Maximum gap near the Fermi level, change in volume per atom and distance to the site's neighbours across a set of point defects in crystals that contain nitrogen

Using the unnamed code at the PBEsol level, we computed the maximum gap near the Fermi level, change in volume per atom and distance to the site's neighbours of 10 point defects in crystals that contain nitrogen. The table collects these results.

```
crystal,crystal structure,defect,max. gap near the Fermi level (eV),change in volume (%),mean distance to neighbours (Å)
GeN2,Pa-3,"B-doped, cell of 24 atoms",1.317,3.10,1.4154
AlGa2In3N6,Cm,"Si-doped, cell of 36 atoms",0.697,-0.60,1.8002
CuPN2,I-42d,"Al-doped, cell of 32 atoms",1.944,1.85,1.8459
LiGe2N3,Cmc2_1,"Al-doped, cell of 36 atoms",2.752,0.22,1.8687
Sn3N4,P31c,"Al-doped, cell of 28 atoms",0.649,-2.28,1.8867
Ge3Sn3N8,Pm,"Sb-doped, cell of 28 atoms",0.492,3.17,2.0315
ScGa5N6,R3,"O-doped, cell of 24 atoms",1.774,1.80,2.0375
Si3Ge3N8,Pm,"Bi-doped, cell of 28 atoms",1.200,3.35,2.1293
Hf3N2O3,Cmcm,12.5% C,2.492,0.55,2.1764
Y2ScGaN4,R3m,"Ba-doped, cell of 32 atoms",0.549,3.07,2.5559
```

Knowing the distance to the site's neighbours of a crystal here tells us little about its change in volume per atom. Compare Al-doped LiGe2N3 and Al-doped Sn3N4. The distance to the site's neighbours hardly differs (1.8687 Å against 1.8867 Å), while the change in volume per atom differs clearly (0.22 % against -2.28 %).